For 15 crystals that contain cobalt, the table gives the formation energy and mean nearest-neighbour distance as obtained from MACE-MPA-0 calculations carried out with MACE 0.3.16. The mean atomic mass in the table is not a result of the calculations but follows directly from the chemical formula.

```
crystal               mean atomic mass (u)  formation energy (eV/atom)  mean nearest-neighbour distance (Å)
TiAlCoPt (P4mm)                      82.22                     −0.7306                               2.5889
ZrHfCo4Si2Ge2 (Amm2)                 70.69                     −0.6179                               2.3726
Lu2Co3Ru3B4 (Cmmm)                   72.77                     −0.4967                               2.2596
HfTa2NbGa2Co6 (P3m1)                 93.86                     −0.3174                               2.5023
CoNiGe2 (P2_1)                       65.72                     −0.2033                               2.4133
V2FeCo5N2 (Fmmm)                     48.04                     −0.1920                               2.0069
NbCoRu2 (P4/mmm)                     88.49                     −0.1059                               2.7024
FeCoNi2Pd2Pt2 (Pmmm)                104.40                     −0.0804                               2.6543
Mn5Co3 (Im-3m)                       56.44                     −0.0229                               2.4834
In3CoCu (P3m1)                       93.39                      0.0136                               2.6543
GaCoAgSb (Pmn2_1)                    89.57                      0.0653                               2.5087
Fe3Co3NiPd2 (P31m)                   68.43                      0.0661                               2.5059
Co3Ru (P-6m2)                        69.47                      0.1248                               2.4895
CoRu (CsCl type)                     80.00                      0.3311                               2.5355
FeCoCuPb (F-43m)                     96.38                      0.4329                               2.6726
```

The mean nearest-neighbour distance ranges from 2.0069 Å for V2FeCo5N2 to 2.7024 Å for NbCoRu2. On the whole, the mean nearest-neighbour distance is larger where the mean atomic mass is higher. The trend does not hold for HfTa2NbGa2Co6 and TiAlCoPt. With 93.86 u, HfTa2NbGa2Co6 has the higher mean atomic mass (against 82.22 u for TiAlCoPt), but its mean nearest-neighbour distance is smaller: 2.5023 Å against 2.5889 Å.